Calculated elastic constant C11 and mean nearest-neighbour distance of crystals of three elements

The table lists the elastic constant C11 and mean nearest-neighbour distance of 18 crystals of three elements. All values come from calculations with PBE in VASP 6.6.1.

| crystal | C11 (GPa) | mean nearest-neighbour distance (Å) |
|---|---|---|
| AlInO3 (R3m) | 286.52 | 1.956 |
| ZnCdO2 (P3m1) | 132.08 | 2.064 |
| CaRuO3 (cubic perovskite) | 304.94 | 2.121 |
| Ag4SO (P-43m) | 58.35 | 2.135 |
| TaHgO3 (cubic perovskite) | 356.88 | 2.188 |
| ZrTiC2 (P4/mmm) | 442.56 | 2.266 |
| AlIn3N4 (Pm-3m) | 274.09 | 2.295 |
| KPdF3 (cubic perovskite) | 116.69 | 2.328 |
| GaW4S8 (F-43m) | 155.99 | 2.346 |
| Ru4SiGe3 (R3) | 317.59 | 2.442 |
| AlInAs2 (P3m1) | 100.71 | 2.532 |
| In4SbP3 (P-43m) | 74.94 | 2.636 |
| AlGa3Sb4 (P-4m2) | 86.65 | 2.692 |
| Na6CdCl8 (Fm-3m) | 38.25 | 2.767 |
| CdSn2S3 (P-3m1) | 91.53 | 2.850 |
| BaNa2S2 (P-3m1) | 60.62 | 2.909 |
| BaCd3Te4 (Pm-3m) | 62.43 | 3.237 |
| Cs5Ca2As3 (I4/mmm) | 31.85 | 3.509 |

Crystals with a larger mean nearest-neighbour distance tend to have a lower elastic constant C11, though not in every case. One exception involves Ru4SiGe3 and Ag4SO. The mean nearest-neighbour distance of Ru4SiGe3 (2.442 Å) exceeds that of Ag4SO (2.135 Å), while its elastic constant C11 (317.59 GPa) is higher than that of Ag4SO (58.35 GPa). Of all entries, ZrTiC2 has the highest elastic constant C11 (442.56 GPa) and Cs5Ca2As3 the lowest elastic constant C11 (31.85 GPa). Compare CaRuO3 and Ag4SO. Their mean nearest-neighbour distances almost agree, 2.121 Å against 2.135 Å, but their elastic constants C11 differ clearly, 304.94 GPa against 58.35 GPa.